Calculations with PBEsol+D3(BJ) in SIESTA provided the mean nearest-neighbour distance, electron affinity, band gap and surface energy of 7 films with (11-20) faces, which are presented in the following table.

\begin{tabular}{lrrrrrr}
\hline
crystal & crystal structure & film & mean nearest-neighbour distance (Å) & electron affinity (eV) & band gap (eV) & surface energy (J/m²) \\
\hline
MgZnO2(11-20) & P3m1 & 8.2 Å & 1.9299 & 3.387 & 2.24 & 1.770 \\
Sr2IN(11-20) & R-3m & 5.9 Å & 2.6565 & 1.829 & 0.47 & 1.017 \\
In2S3(11-20) & R-3c & 6.6 Å & 2.5156 & 5.240 & 0.78 & 0.797 \\
Cd2HgS3(11-20) & P3m1 & 8.3 Å & 2.4720 & 4.244 & 1.52 & 0.648 \\
ZnCdSe2(11-20) & R3m & 4.1 Å & 2.4478 & 3.401 & 2.36 & 0.581 \\
RbLaF4(11-20) & R-3m & 4.2 Å & 2.3541 & 0.616 & 6.41 & 0.577 \\
Zn2AsBr(11-20) & R3m & 4.1 Å & 2.3842 & 2.977 & 2.65 & 0.484 \\
\hline
\end{tabular}

Crystals with a larger band gap tend to have a lower surface energy, although the trend is not without exceptions. MgZnO2(11-20) and In2S3(11-20) go against this tendency. MgZnO2(11-20) has the larger band gap of the two (2.24 eV against 0.78 eV). Yet its surface energy is higher: 1.770 J/m² against 0.797 J/m².